# Calculated values of density, mean nearest-neighbour distance and formation energy for crystals of space group I-4

The table below lists the density, mean nearest-neighbour distance and formation energy of 9 crystals of space group I-4, which I calculated with MACE-MPA-0 in MACE. The column with the mean atomic mass is determined by the formula of each crystal rather than by the calculations.

| crystal | density (g/cm³) | mean atomic mass (u) | mean nearest-neighbour distance (Å) | formation energy (eV/atom) |
|---|---|---|---|---|
| GaAuGeSe4 | 6.0 | 94 | 2.4568 | -0.328 |
| BaRuSnPbO6 | 8.0 | 66 | 2.1754 | -1.661 |
| MgCdSi2As4 | 4.2 | 62 | 2.4570 | -0.218 |
| Ta2GeSnO8 | 8.2 | 57 | 1.9384 | -2.298 |
| ZnAlGaS4 | 3.2 | 41 | 2.2993 | -0.885 |
| HfSi2SnO8 | 6.7 | 40 | 1.7436 | -2.730 |
| AlAsO4 | 2.6 | 28 | 1.7183 | -2.158 |
| AlPO4 | 2.1 | 20 | 1.5732 | -2.839 |
| AlNO4 | 2.6 | 17 | 1.4467 | -1.169 |

In this set, the density is highest for Ta2GeSnO8 and lowest for AlPO4. The mean atomic mass and the density mostly rise together in this table: a higher mean atomic mass usually goes with a higher density.

The tendency does not hold for GaAuGeSe4 and Ta2GeSnO8. The mean atomic mass of GaAuGeSe4 is higher (94 u, against 57 u for Ta2GeSnO8). Its density is lower (6.0 g/cm³, against 8.2 g/cm³). I attribute the lower density of GaAuGeSe4 to the space its atoms occupy. Its volume per atom is 25.9 Å³, while that of Ta2GeSnO8 is 11.5 Å³, and this difference more than offsets the higher mean atomic mass of GaAuGeSe4. I find a mean density of 7.6 g/cm³ for the 3 crystals that contain tin, and 3.5 g/cm³ for the rest. For the series AlNO4 2.6 g/cm³, AlPO4 2.1 g/cm³, AlAsO4 2.6 g/cm³, in which a single element moves down its group, the density rises at some steps and falls at others.